Table of work function and mean nearest-neighbour distance for films with (311) faces

For 15 films with (311) faces I calculated the work function and mean nearest-neighbour distance with PBEsol, running the calculations in Quantum ESPRESSO 7.5. The table lists the results.

```json
[
  {"crystal": "Sr(311)", "crystal structure": "–", "film": "8 Å, Sr at the surface", "work function (eV)": 2.5, "mean nearest-neighbour distance (Å)": 3.9603},
  {"crystal": "Sr9Ca2(311)", "crystal structure": "–", "film": "8 Å, Ca at the surface", "work function (eV)": 2.7, "mean nearest-neighbour distance (Å)": 3.8789},
  {"crystal": "Sr9Pb2(311)", "crystal structure": "–", "film": "8 Å, Pb at the surface", "work function (eV)": 2.8, "mean nearest-neighbour distance (Å)": 3.4602},
  {"crystal": "La(311)", "crystal structure": "fcc", "film": "10.8 Å", "work function (eV)": 3.0, "mean nearest-neighbour distance (Å)": 3.5192},
  {"crystal": "Ti2Al7(311)", "crystal structure": "–", "film": "11 Å, Ti at the surface", "work function (eV)": 3.7, "mean nearest-neighbour distance (Å)": 2.7088},
  {"crystal": "SrB6(311)", "crystal structure": "Pm-3m", "film": "6.3 Å", "work function (eV)": 3.8, "mean nearest-neighbour distance (Å)": 1.8295},
  {"crystal": "Fe2Pd7(311)", "crystal structure": "–", "film": "10 Å, Fe at the surface", "work function (eV)": 4.3, "mean nearest-neighbour distance (Å)": 2.5868},
  {"crystal": "Al(311)", "crystal structure": "–", "film": "11 Å, Al at the surface", "work function (eV)": 4.3, "mean nearest-neighbour distance (Å)": 2.8107},
  {"crystal": "Al7Ag2(311)", "crystal structure": "–", "film": "11 Å, Ag at the surface", "work function (eV)": 4.3, "mean nearest-neighbour distance (Å)": 2.7121},
  {"crystal": "Co2Pd7(311)", "crystal structure": "–", "film": "10 Å, Co at the surface", "work function (eV)": 4.6, "mean nearest-neighbour distance (Å)": 2.5651},
  {"crystal": "Cu(311)", "crystal structure": "fcc", "film": "9.7 Å", "work function (eV)": 4.6, "mean nearest-neighbour distance (Å)": 2.4665},
  {"crystal": "Cu2Pd7(311)", "crystal structure": "–", "film": "10 Å, Cu at the surface", "work function (eV)": 4.9, "mean nearest-neighbour distance (Å)": 2.6083},
  {"crystal": "Cu3Pt(311)", "crystal structure": "Cu3Au type", "film": "6.6 Å", "work function (eV)": 4.9, "mean nearest-neighbour distance (Å)": 2.4975},
  {"crystal": "CoSi2(311)", "crystal structure": "fluorite", "film": "9.6 Å", "work function (eV)": 5.0, "mean nearest-neighbour distance (Å)": 2.2710},
  {"crystal": "Pd(311)", "crystal structure": "–", "film": "10 Å, Pd at the surface", "work function (eV)": 5.0, "mean nearest-neighbour distance (Å)": 2.6867}
]
```

The mean nearest-neighbour distance ranges from 1.8295 Å for SrB6(311) up to 3.9603 Å for Sr(311). The work function and the mean nearest-neighbour distance tend to run against each other: where the work function is larger, the mean nearest-neighbour distance is mostly smaller. Against this tendency, the mean nearest-neighbour distance of Pd(311) (2.6867 Å) is larger than that of SrB6(311) (1.8295 Å), although Pd(311) has a larger work function (5.0 eV against 3.8 eV).